### Crystals that contain scandium: formation energy, minimum direct gap, elastic constant C13 and effective hole mass

Calculated formation energy, minimum direct gap, elastic constant C13 and effective hole mass for 13 crystals that contain scandium are given in the table. The calculations used PBE as implemented in CP2K.

```
crystal             formation energy (eV/atom)  minimum direct gap (eV)  C13 (GPa)  hole mass (mₑ)
LaScB2O6 (R-3)                         -3.0124                    4.617       95.1           1.784
ScInO3 (R3c)                           -2.5000                    2.583      104.2           1.802
ScGa2InO6 (P-3m1)                      -2.1594                    2.022      124.5           2.180
MgScS2I (I-4m2)                        -1.3539                    1.998       41.7           1.022
Sc2AlN3 (P-3m1)                        -1.6946                    1.851       83.6           0.431
ScInN2 (P-4m2)                         -0.7960                    1.813      110.1           1.139
LaScO3 (P-6m2)                         -3.1441                    1.738       42.2           1.542
ScPS4 (I-4)                            -0.8096                    1.582       10.4           1.688
RbScCdN2 (P-4m2)                       -0.3514                    1.328       10.1           1.639
KScTeS (R3m)                           -1.5283                    1.315       20.5           0.338
ScGaAsN (P3m1)                         -0.8855                    1.284       40.8           0.215
Ba3Sc2S6 (I4/mmm)                      -2.1016                    1.159       24.4           0.621
LaSc2S4Br (P4/mmm)                     -1.9241                    0.610       33.4           0.566
```

The minimum direct gap and the elastic constant C13 broadly rise together. Crystals with a larger minimum direct gap mostly also have a higher elastic constant C13. An exception is RbScCdN2: its minimum direct gap (1.328 eV) is larger than that of LaSc2S4Br (0.610 eV), yet its elastic constant C13 (10.1 GPa) is lower than that of LaSc2S4Br (33.4 GPa). ScGa2InO6 and MgScS2I have nearly the same minimum direct gap (2.022 eV and 1.998 eV), but clearly different elastic constants C13 (124.5 GPa and 41.7 GPa).